Calculated Fermi velocity, density and mean nearest-neighbour distance of crystals of three elements

VASP 6.6.1 calculations with PBEsol gave the Fermi velocity, density and mean nearest-neighbour distance of the 6 crystals of three elements in the table.

```
crystal,structure,mean Fermi velocity (×10⁵ m/s),density (g/cm³),mean nearest-neighbour distance (Å)
InCuO2,P3m1,2.0,6.4,2.06
CaFeO2,P4/mmm,3.8,4.7,2.03
Al2FeIr,Heusler,3.9,10.0,2.53
Co2GeP,P-6m2,5.2,7.5,2.30
ZrTaSi2,Pmmm,5.7,8.3,2.65
AlCu2Rh,P4/mmm,6.4,8.6,2.53
```

- No crystal in the table exceeds ZrTaSi2 in mean nearest-neighbour distance (2.65 Å), and none falls below CaFeO2 (2.03 Å).
- Sorting by mean nearest-neighbour distance roughly sorts by density as well, with higher densities mostly among crystals of larger mean nearest-neighbour distance.
- An exception: ZrTaSi2 has a larger mean nearest-neighbour distance than Al2FeIr (2.65 Å against 2.53 Å), yet its density is lower (8.3 g/cm³ against 10.0 g/cm³).